Listed below are 17 crystals of space group P4/mmm with their formation energy and density. All values were computed with r2SCAN using the unnamed plane-wave code.

| crystal | formation energy (eV/atom) | density (g/cm³) |
|---|---|---|
| Hf3TaN4 | -1.65 | 14.14 |
| TiTa2VC4 | -0.79 | 10.14 |
| TaAlCu2 | -0.13 | 10.12 |
| CuMo | 0.25 | 9.76 |
| Nb3Co2Cu | 0.07 | 8.98 |
| TaAl5Rh4 | -0.99 | 8.72 |
| Zr3HfC4 | -1.08 | 8.03 |
| TiNb3 | 0.04 | 7.63 |
| CoIrSi4 | -0.46 | 7.30 |
| ZnCuO2 | -1.05 | 7.07 |
| GaAgTeSe | -0.19 | 7.01 |
| Ce3ZrO8 | -3.68 | 6.93 |
| Al5Cu3Ru2 | -0.47 | 6.69 |
| TiCu | -0.04 | 6.60 |
| ReMoO6 | -1.89 | 5.87 |
| CoRuSi4 | -0.35 | 5.54 |
| Al7In | 0.09 | 3.67 |

- Sorting by formation energy does not bring the values of density into any recognizable order.
- The density ranges from 3.67 g/cm³ for Al7In to 14.14 g/cm³ for Hf3TaN4.
- Averaged over the 4 crystals that contain tantalum, the density is 10.78 g/cm³. The average over the others is 7.01 g/cm³.